Band gap and electron affinity of films that contain magnesium

This table lists the band gap and electron affinity of 9 films that contain magnesium. The values were calculated with rSCAN in VASP 6.6.1. The atomic positions and cells were relaxed with r2SCAN beforehand.

```
crystal          crystal structure    film  band gap (eV)  electron affinity (eV)
Mg2Si(311)            antifluorite  11.4 Å            0.2                   3.625
MgHf2O5(001)                  Cmcm  15.5 Å            4.2                   1.542
MgSe(110)              zinc blende   8.4 Å            3.3                   3.222
Mg3Se2S(11-20)                P3m1   8.3 Å            3.4                   3.117
MgO(001)                 rock salt  10.5 Å            4.3                   1.268
CaMg2Sb2(10-11)              P-3m1  10.6 Å            1.2                   3.936
MgSnAs2(110)                 I-42d  10.8 Å            1.1                   4.404
Mg2Ge(110)            antifluorite   9.0 Å            0.5                   3.477
Mg5Te3Se2(100)                C2/m   4.6 Å            1.9                   3.695
```

The band gap ranges from 0.2 eV for Mg2Si(311) to 4.3 eV for MgO(001). Most crystals with a larger electron affinity show a smaller band gap. This does not have to hold for every pair. One exception can be seen when CaMg2Sb2(10-11) is compared with Mg2Si(311). CaMg2Sb2(10-11) has the larger electron affinity, 3.936 eV against 3.625 eV. But its band gap is larger, 1.2 eV against 0.2 eV. Mg5Te3Se2(100) and Mg2Ge(110) are another exception. Mg5Te3Se2(100) has the larger electron affinity, with 3.695 eV against 3.477 eV. Still, its band gap of 1.9 eV is larger than the 0.5 eV of Mg2Ge(110). A similar electron affinity does not mean a similar band gap. Mg2Si(311) and Mg5Te3Se2(100) show this with an electron affinity of 3.625 eV and 3.695 eV, but a band gap of 0.2 eV and 1.9 eV.